**Work function and maximum atomic spin moment for a set of films with (110) faces**

This table holds 9 films with (110) faces. The work function and maximum atomic spin moment shown for each were calculated with PBE in GPAW 26.7.0.

| crystal | crystal structure | film | work function (eV) | max. spin moment of an atom (μB) |
|---|---|---|---|---|
| HfCoSi(110) | half-Heusler | 4.1 Å | 3.47 | 0.000 |
| Co(110) | fcc | 11.2 Å | 3.51 | 1.846 |
| Ti2Cu5Au3(110) | – | 10 Å, Ti at the surface | 3.98 | 0.293 |
| CoAu(110) | P4/mmm | 3.9 Å | 4.38 | 1.923 |
| CoCu2Ag(110) | P4/mmm | 5.7 Å | 4.43 | 1.760 |
| Fe2CoNi(110) | P4/mmm | 7.2 Å | 4.63 | 2.893 |
| CoNiCu(110) | I4mm | 8.8 Å | 4.68 | 1.883 |
| VAu4(110) | I4/m | 13.8 Å | 4.88 | 2.049 |
| FeCoPt2(110) | Pmmm | 4.4 Å | 5.22 | 3.032 |

No crystal in the table has a maximum atomic spin moment above that of FeCoPt2(110) (3.032 μB) or below that of HfCoSi(110) (0.000 μB). A larger maximum atomic spin moment tends to come with a larger work function here, although the pattern is not strict. There are exceptions, such as Co(110) and Ti2Cu5Au3(110): Co(110) has the larger maximum atomic spin moment (1.846 μB against 0.293 μB), yet its work function is smaller (3.51 eV against 3.98 eV).